Here I have collected mean nearest-neighbour distance and formation energy for 19 crystals of two elements. All values were calculated with PET-OMat-S, using UPET 0.3.1.

\begin{tabular}{lrrr}
\hline
crystal & structure & mean nearest-neighbour distance (Å) & formation energy (eV/atom) \\
\hline
Y2C3 & I-43d & 1.8067 & -0.338 \\
NbN & zinc blende & 2.0734 & -0.713 \\
Mn2C & I4/mcm & 2.0885 & 0.057 \\
Fe3Si & Pm-3n & 2.3143 & -0.277 \\
NiS & rock salt & 2.3632 & -0.199 \\
Si7Sn & R3 & 2.3902 & 0.202 \\
SiGe3 & P-6m2 & 2.4400 & 0.020 \\
V3Mn & Cmmm & 2.4628 & -0.098 \\
Co3Cu & P4/mmm & 2.4693 & 0.089 \\
Fe2Pt & CdI2 type & 2.5818 & -0.022 \\
TiPt & P4/nmm & 2.6168 & -0.797 \\
Nb3Rh & Pm-3n & 2.6631 & -0.292 \\
Al7Cu & P-6m2 & 2.7397 & 0.003 \\
CaPt5 & P6/mmm & 2.7679 & -0.541 \\
Ti3Co & Cu3Au type & 2.7822 & -0.022 \\
TiTe & NiAs type & 2.7928 & -0.603 \\
BaPd5 & P6/mmm & 2.8159 & -0.338 \\
LiAu3 & Cu3Au type & 2.8691 & -0.384 \\
GaSn & NiAs type & 2.9373 & 0.049 \\
\hline
\end{tabular}

Si7Sn has the highest formation energy here, at 0.202 eV/atom, and TiPt the lowest, at −0.797 eV/atom. Sorting by mean nearest-neighbour distance does not bring the formation energies into any recognisable order.